Calculated values of formation energies across crystals of space group Pm that contain sulfur

For 9 crystals of space group Pm that contain sulfur, we report the formation energies as obtained from calculations with PBE+D3(BJ), run in GPAW. The mean atomic mass listed here follows from the formula and is therefore independent of the calculations.

| crystal | mean atomic mass (u) | formation energy (eV/atom) |
|---|---|---|
| Bi4Sb4Te5SeS6 | 111.6 | −0.25 |
| Re4Te2Se5S | 118.9 | −0.16 |
| TaInSe2S2 | 86.3 | −0.67 |
| Zr2WMoS8 | 59.9 | −1.14 |
| Ta2Pt2Se3S5 | 95.8 | −0.62 |
| Nb2W2Se7S | 94.9 | −0.75 |
| TaGaSe2S2 | 78.8 | −0.71 |
| ReMo3Te4S4 | 92.7 | −0.52 |
| VReTe2S2 | 92.7 | −0.44 |

Among the crystals listed, the highest formation energy belongs to Re4Te2Se5S (−0.16 eV/atom) and the lowest formation energy to Zr2WMoS8 (−1.14 eV/atom). As a rule, though not without exceptions, the crystals whose mean atomic mass is higher are also those whose formation energy is higher. One departure from this trend is Ta2Pt2Se3S5: its mean atomic mass of 95.8 u is higher than that of VReTe2S2 (92.7 u), yet its formation energy, −0.62 eV/atom, is lower than the −0.44 eV/atom of VReTe2S2. Taken together, the 4 crystals in the table that contain tellurium reach a mean formation energy of −0.34 eV/atom, while the others average −0.78 eV/atom.